## Electron affinity, ionisation energy and band gap computed for single layers that contain sulfur

For 9 single layers that contain sulfur we compute the electron affinity, ionisation energy and band gap with HSE03, using VASP 6.6.1, and collect the results in the table below. We take the crystal structures from relaxations carried out beforehand with PBEsol.

| crystal | electron affinity (eV) | ionisation energy (eV) | band gap (eV) |
|---|---|---|---|
| CrPS4 | 4.52 | 6.4 | 1.9 |
| PtS2 | 4.39 | 6.8 | 2.4 |
| WS2 | 3.68 | 6.0 | 2.3 |
| Sb4Se5S | 4.57 | 6.0 | 1.4 |
| Sc2SeS2 | 4.85 | 6.9 | 2.0 |
| GeSnS4 | 5.32 | 6.9 | 1.6 |
| CoPS4 | 4.46 | 6.4 | 1.9 |
| Sb2S3 | 4.62 | 6.4 | 1.8 |
| MoS2 | 4.06 | 6.2 | 2.1 |

Among these crystals, PtS2 has the largest band gap, 2.4 eV, and Sb4Se5S the smallest, 1.4 eV. Crystals with a larger band gap mostly have a smaller electron affinity. Compare Sc2SeS2 with Sb4Se5S. The band gap of Sc2SeS2 is larger (2.0 eV against 1.4 eV), while its electron affinity is larger (4.85 eV against 4.57 eV).